Computed values of volume per atom and density for crystals with the rutile structure

For 11 crystals with the rutile structure, the volume per atom and density were calculated with LDA using VASP 6.6.1. The results are collected in the following table. The mean atomic mass is not a product of the calculations. It is fixed by the chemical formula.

```
crystal  volume per atom (Å³)  mean atomic mass (u)  density (g/cm³)
IrO2                     10.4                 74.74             11.9
PbO2                     13.8                 79.73              9.6
PtSe2                    21.1                117.67              9.3
PtS2                     17.9                 86.40              8.0
Zr2N                     15.4                 65.48              7.0
SnO2                     11.9                 50.24              7.0
ZrH2                      9.5                 31.08              5.4
VO2                       9.3                 27.65              4.9
MnF2                     12.4                 30.98              4.2
CaCl2                    26.5                 36.99              2.3
MgH2                      9.6                  8.77              1.5
```

There is a general tendency for the mean atomic mass to be higher in crystals whose density is higher. Comparing IrO2 with PtSe2 gives a counterexample. The density is higher for IrO2 (11.9 g/cm³ against 9.3 g/cm³), while the mean atomic mass is lower (74.74 u against 117.67 u).

That PtSe2 is less dense than IrO2 while having heavier atoms is due to the space they take up: 21.1 Å³ per atom, compared with 10.4 Å³ in IrO2. Another exception concerns VO2 and CaCl2. Of the two, VO2 has the higher density, 4.9 g/cm³ as opposed to 2.3 g/cm³. Its mean atomic mass, however, is lower than that of CaCl2, at 27.65 u against 36.99 u. CaCl2 has heavier atoms than VO2, yet it is less dense. The reason is the volume per atom, 26.5 Å³ for CaCl2 and 9.3 Å³ for VO2, which outweighs the difference in mass. The 4 crystals that contain oxygen have a mean density of 8.3 g/cm³, the remaining ones a mean of 5.4 g/cm³.